## A look at density, elastic constant C12 and shear modulus in crystals that contain potassium

Calculations with PET-MAD-S 1.6, run in UPET, supplied the density, elastic constant C12 and shear modulus of the 8 crystals that contain potassium collected in the table below.

| crystal | density (g/cm³) | C12 (GPa) | shear modulus (GPa) |
|---|---|---|---|
| K2ZnCdSb2 (P-6m2) | 4.22 | 23.6 | 18.38 |
| KI (CsCl type) | 3.51 | 3.3 | 7.97 |
| KSnP (P6_3mc) | 3.54 | 18.1 | 19.89 |
| K4PdPt (R-3m) | 3.46 | 11.8 | 7.38 |
| K2Mg2SbP (P4mm) | 2.74 | 5.2 | 20.12 |
| KTaSe3 (cubic perovskite) | 5.79 | 34.7 | 36.03 |
| K2AgWI6 (Fm-3m) | 4.96 | 16.3 | 7.50 |
| K2PbBr6 (P4/mnc) | 4.14 | 8.2 | 6.26 |

As a rule, crystals with a higher elastic constant C12 here also have a higher density, though the pattern is not without exceptions. Not every crystal follows suit. Although K2ZnCdSb2 exceeds K2AgWI6 in elastic constant C12, with 23.6 GPa against 16.3 GPa, its density of 4.22 g/cm³ is lower than that of K2AgWI6, which is 4.96 g/cm³. Of all the crystals listed, KTaSe3 has the highest elastic constant C12, namely 34.7 GPa, and KI the lowest, namely 3.3 GPa.